### Films with (001) faces, calculated ionisation energy, electron affinity, surface energy and minimum direct gap

Calculations with PBEsol in VASP gave the ionisation energy, electron affinity, surface energy and minimum direct gap of 11 films with (001) faces, which are listed here.

| crystal | crystal structure | film | ionisation energy (eV) | electron affinity (eV) | surface energy (J/m²) | minimum direct gap (eV) |
|---|---|---|---|---|---|---|
| Li4HN(001) | I4_1/a | 7.4 Å | 2.5 | 1.463 | 0.872 | 1.2 |
| AlN(001) | rock salt | 12.2 Å | 4.8 | 1.398 | 1.553 | 3.4 |
| InI(001) | Cmcm | 14.1 Å | 5.1 | 3.633 | 0.187 | 1.5 |
| AlAs(001) | Pa-3 | 3.5 Å | 5.7 | 3.843 | 0.500 | 2.1 |
| BaZrS3(001) | Pnma | 6.9 Å | 6.0 | 4.389 | 0.535 | 1.6 |
| Ta2ZnO6(001) | C2 | 11.7 Å | 6.0 | 2.162 | 1.332 | 3.9 |
| ZnS(001) | P4_2/mnm | 7.6 Å | 6.2 | 3.538 | 0.542 | 2.6 |
| SnO2(001) | Pbcn | 10.5 Å | 7.3 | 6.738 | 1.568 | 0.6 |
| RbTcO4(001) | I4_1/a | 13.1 Å | 7.5 | 3.934 | 0.128 | 3.6 |
| MgTaNbO6(001) | P-42_1m | 9.2 Å | 7.6 | 5.833 | 2.086 | 1.8 |
| KTcO4(001) | I4_1/a | 12.6 Å | 7.6 | 4.284 | 0.147 | 3.4 |

In most cases, a larger electron affinity goes with a higher ionisation energy. SnO2(001) and KTcO4(001) run against this tendency: SnO2(001) has the larger electron affinity (6.738 eV against 4.284 eV), yet its ionisation energy is lower (7.3 eV against 7.6 eV).